# Computed mean nearest-neighbour distance and density of crystals of three elements

We calculated mean nearest-neighbour distance and density for 19 crystals of three elements. The method was MACE-MPA-0. The program was MACE. The results are listed below. The mean atomic mass is derived from the formula, not from the calculations.

<table>
<tr><th>crystal</th><th>mean atomic mass (u)</th><th>mean nearest-neighbour distance (Å)</th><th>density (g/cm³)</th></tr>
<tr><td>TiCO4 (F-43m)</td><td>20.65</td><td>1.448</td><td>2.08</td></tr>
<tr><td>Li4B2O5 (C2/c)</td><td>11.76</td><td>1.599</td><td>2.09</td></tr>
<tr><td>GaAsO3 (R3m)</td><td>38.53</td><td>1.853</td><td>4.79</td></tr>
<tr><td>Rb3NbO8 (I-42m)</td><td>39.78</td><td>1.891</td><td>3.73</td></tr>
<tr><td>TiWN2 (Imm2)</td><td>64.93</td><td>2.143</td><td>11.10</td></tr>
<tr><td>GePb3O4 (I4mm)</td><td>94.78</td><td>2.189</td><td>7.59</td></tr>
<tr><td>Zr5TiO6 (P-6)</td><td>50.00</td><td>2.208</td><td>6.58</td></tr>
<tr><td>CoNi4Si10 (I4/m)</td><td>38.30</td><td>2.330</td><td>4.78</td></tr>
<tr><td>Cs2HgO2 (I4/mmm)</td><td>99.68</td><td>2.365</td><td>5.63</td></tr>
<tr><td>Ag3PSe4 (Pmn2_1)</td><td>83.81</td><td>2.406</td><td>5.39</td></tr>
<tr><td>Mg7ZnS8 (P3m1)</td><td>30.75</td><td>2.432</td><td>2.24</td></tr>
<tr><td>MnAlRe (I4mm)</td><td>89.38</td><td>2.505</td><td>11.45</td></tr>
<tr><td>Mn3Co2Ni7 (P2/m)</td><td>57.79</td><td>2.516</td><td>8.40</td></tr>
<tr><td>TaPdGe (P4/nmm)</td><td>120.00</td><td>2.556</td><td>12.00</td></tr>
<tr><td>Ga3Sb2As (Imm2)</td><td>87.94</td><td>2.563</td><td>5.27</td></tr>
<tr><td>Pd8SbI (P-4)</td><td>110.00</td><td>2.597</td><td>10.25</td></tr>
<tr><td>La2TeO2 (I4/mmm)</td><td>87.48</td><td>2.620</td><td>6.53</td></tr>
<tr><td>Cd3Te2Se (P3m1)</td><td>111.90</td><td>2.788</td><td>5.37</td></tr>
<tr><td>Li2SnPb (Heusler)</td><td>84.95</td><td>3.048</td><td>6.47</td></tr>
</table>

The density ranges from 2.08 g/cm³ for TiCO4 to 12.00 g/cm³ for TaPdGe. Where the density is higher, the mean atomic mass is usually higher too. TiWN2 and Cd3Te2Se run against this tendency. The density of TiWN2 is higher, at 11.10 g/cm³ against 5.37 g/cm³. Yet its mean atomic mass is lower, at 64.93 u against 111.90 u. The volume per atom is 34.6 Å³ for Cd3Te2Se and 9.7 Å³ for TiWN2. This difference outweighs the heavier atoms of Cd3Te2Se. That is why Cd3Te2Se is less dense than TiWN2. Zr5TiO6 and Ga3Sb2As are a further exception. Zr5TiO6 has the higher density, at 6.58 g/cm³ against 5.27 g/cm³. Its mean atomic mass is still lower, at 50.00 u against 87.94 u. Of the two, Ga3Sb2As has heavier atoms. It is still the less dense crystal. Its atoms take up more room, at 27.7 Å³ per atom against 12.6 Å³ for Zr5TiO6. Density is mean atomic mass divided by volume per atom, so this explains the difference.